Mean nearest-neighbour distance, electron affinity and band gap of films that contain arsenic: calculated values

For each of 8 films that contain arsenic, the mean nearest-neighbour distance, electron affinity and band gap were calculated with LDA using VASP and are given in the table below.

| crystal | crystal structure | film | mean nearest-neighbour distance (Å) | electron affinity (eV) | band gap (eV) |
|---|---|---|---|---|---|
| Hg2AsI(11-20) | R3m | 4.5 Å | 2.583 | 3.86 | 1.955 |
| Al2BiAs(11-20) | R3m | 8.4 Å | 2.509 | 4.26 | 0.664 |
| Ga2SbAs(110) | – | 9 Å, As at the surface | 2.500 | 4.35 | 0.555 |
| GaInSbAs(11-20) | P3m1 | 4.2 Å | 2.485 | 4.07 | 1.324 |
| Ga2In2As3P(11-20) | R3m | 8.2 Å | 2.437 | 4.18 | 1.039 |
| PdAs2(001) | Pa-3 | 6.0 Å | 2.388 | 4.98 | 0.149 |
| B3SbAsP(11-20) | P3m1 | 6.8 Å | 1.997 | 5.06 | 0.240 |
| LiAsO3(11-20) | R-3 | 9.6 Å | 1.809 | 4.77 | 2.971 |

The mean nearest-neighbour distance and the electron affinity tend to move in opposite directions. Where the mean nearest-neighbour distance is larger, the electron affinity is mostly smaller. One exception is Al2BiAs(11-20) against GaInSbAs(11-20): Al2BiAs(11-20) has the larger mean nearest-neighbour distance (2.509 Å against 2.485 Å), yet its electron affinity is larger (4.26 eV against 4.07 eV). For the 3 crystals that contain gallium, the mean electron affinity is 4.20 eV, compared with 4.59 eV for the others.